These are my r2SCAN results from VASP 6.6.1 for 11 sheets that contain chlorine, listing the electron affinity and band gap of each. Before these calculations, the geometries had already been relaxed with PBE+D3(BJ).

\begin{tabular}{lrrr}
\hline
crystal & form & electron affinity (eV) & band gap (eV) \\
\hline
VCl3 & 2 layers & 5.987 & 0.6 \\
ZrTiN2Cl2 & single layer & 5.541 & 1.5 \\
VClO & single layer & 5.427 & 0.2 \\
ZrNCl & 3 layers & 4.748 & 2.1 \\
NaBiCl4 & 2 layers & 4.703 & 3.1 \\
LiGaCl4 & 3 layers & 4.347 & 3.8 \\
CdCl2 & 4 layers & 4.072 & 4.3 \\
MnPbI2Cl2 & 2 layers & 3.537 & 2.9 \\
MgCdCl4 & 2 layers & 3.482 & 4.8 \\
MgCl2 & 4 layers & 1.889 & 6.6 \\
AlClO & 3 layers & 1.564 & 6.7 \\
\hline
\end{tabular}

I get the largest band gap for AlClO, 6.7 eV, and the smallest band gap for VClO, 0.2 eV. In general, the band gap goes down as the electron affinity goes up. Where the electron affinity is larger, the band gap tends to be smaller. I'd point to LiGaCl4 and MnPbI2Cl2 as one exception. The electron affinity is 4.347 eV for LiGaCl4 and 3.537 eV for MnPbI2Cl2, while the band gap is 3.8 eV for LiGaCl4 and 2.9 eV for MnPbI2Cl2, so the band gap of LiGaCl4 is larger despite its larger electron affinity.